Calculated volume per atom, formation energy and density for crystals of space group P-4m2 that contain nitrogen

Using VASP and PBEsol, we determined the volume per atom, formation energy and density of 7 crystals of space group P-4m2 that contain nitrogen. The table summarizes these results. Unlike the other columns, the mean atomic mass was derived from the formula rather than calculated.

| crystal | volume per atom (Å³) | formation energy (eV/atom) | density (g/cm³) | mean atomic mass (u) |
|---|---|---|---|---|
| Hf8N5 | 13.92 | −1.56 | 13.74 | 115 |
| ZrTlCuN2 | 17.63 | −0.35 | 7.29 | 77 |
| Ni2BrN | 14.54 | 0.12 | 6.03 | 53 |
| CsCuSnN2 | 19.57 | 0.37 | 5.82 | 69 |
| Cu2BrN | 15.81 | 0.35 | 5.80 | 55 |
| CsKSnN2 | 25.47 | 0.70 | 4.16 | 64 |
| NaVCuN2 | 13.23 | −0.36 | 4.16 | 33 |

The formation energy tended to rise with the volume per atom. One deviation concerned Hf8N5 and NaVCuN2. Although Hf8N5 had the larger volume per atom, with 13.92 Å³ against 13.23 Å³, its formation energy (−1.56 eV/atom) was lower than that of NaVCuN2 (−0.36 eV/atom). The extremes of the volume per atom were 25.47 Å³ for CsKSnN2 and 13.23 Å³ for NaVCuN2.